# The lattice parameter a and density of states near the Fermi level of crystals of space group F-43m that contain palladium

The 15 crystals of space group F-43m that contain palladium in the table below were calculated with PBEsol in VASP, and for each we give the lattice parameter a and density of states near the Fermi level.

```
crystal   a (Å)  DOS within 0.2 eV of the Fermi level (states/eV per atom)
LiDyPd4   7.443                                                      3.252
ScZrPd4   7.387                                                      0.837
TiPd5     7.171                                                      0.732
ZrPd5     7.249                                                      0.691
HfPd5     7.228                                                      0.671
LaCdCuPd  6.854                                                      0.534
InNiPd2   6.178                                                      0.527
Cu4PdSn   6.863                                                      0.485
TaPd5     7.161                                                      0.481
AgPd2Sn   6.404                                                      0.387
InCuAgPd  6.307                                                      0.328
AlCuAgPd  6.082                                                      0.323
CuAgPdSn  6.336                                                      0.321
Mg2InPd   6.603                                                      0.244
Be5Pd     5.952                                                      0.143
```

The density of states near the Fermi level ranges from 0.143 states/eV per atom for Be5Pd to 3.252 states/eV per atom for LiDyPd4. Broadly, where the lattice parameter a is larger, the density of states near the Fermi level is higher too. Mg2InPd and InNiPd2 run against this pattern. Mg2InPd has the larger lattice parameter a (6.603 Å vs. 6.178 Å), and still its density of states near the Fermi level, 0.244 states/eV per atom, is lower than the 0.527 states/eV per atom found for InNiPd2. The tendency also fails for TaPd5 compared with LaCdCuPd. The lattice parameter a of TaPd5 is larger (7.161 Å against 6.854 Å), and yet its density of states near the Fermi level is lower than that of LaCdCuPd (0.481 states/eV per atom against 0.534 states/eV per atom). For LiDyPd4 and ScZrPd4 the lattice parameter a is nearly the same, 7.443 Å and 7.387 Å, whereas the density of states near the Fermi level differs clearly: 3.252 states/eV per atom for LiDyPd4 and 0.837 states/eV per atom for ScZrPd4.